Listed below are 11 crystals that contain iron together with their density, Young's modulus and transverse speed of sound, each obtained from a MACE-MPA-0 calculation in MACE 0.3.16.

```
crystal            density (g/cm³)  Young's modulus (GPa)  transverse speed of sound (km/s)
Mn3Fe3SbP2 (P-6)               7.6                  133.2                              2.57
CrFeO3 (R32)                   4.9                  160.8                              3.61
Fe3Ni2 (Immm)                  8.2                  172.9                              2.83
FeNiCuPd (Pmm2)                9.2                  185.8                              2.76
Fe3W (Fm-3m)                  11.7                  206.2                              2.56
AlFeMo (I4mm)                  7.5                  209.2                              3.23
ZnFeCo2Ni4 (Pmm2)              8.7                  215.1                              3.09
Fe2Co3Ni6Ru (Cm)               9.0                  227.8                              3.12
Fe2Pd3Pt3 (P4mm)              14.2                  234.6                              2.51
Fe3Co2Pt7 (P-4m2)             16.0                  270.5                              2.54
Al2FeCo (Heusler)              6.0                  296.1                              4.48
```

The highest transverse speed of sound in the table belongs to Al2FeCo (4.48 km/s). The lowest transverse speed of sound belongs to Fe2Pd3Pt3 (2.51 km/s). Taken as a whole, the table suggests that a lower transverse speed of sound usually accompanies a higher density. Fe2Co3Ni6Ru and Mn3Fe3SbP2 illustrate an exception: the density of Fe2Co3Ni6Ru (9.0 g/cm³) is higher than that of Mn3Fe3SbP2 (7.6 g/cm³), but the transverse speed of sound of Fe2Co3Ni6Ru (3.12 km/s) is higher than that of Mn3Fe3SbP2 (2.57 km/s).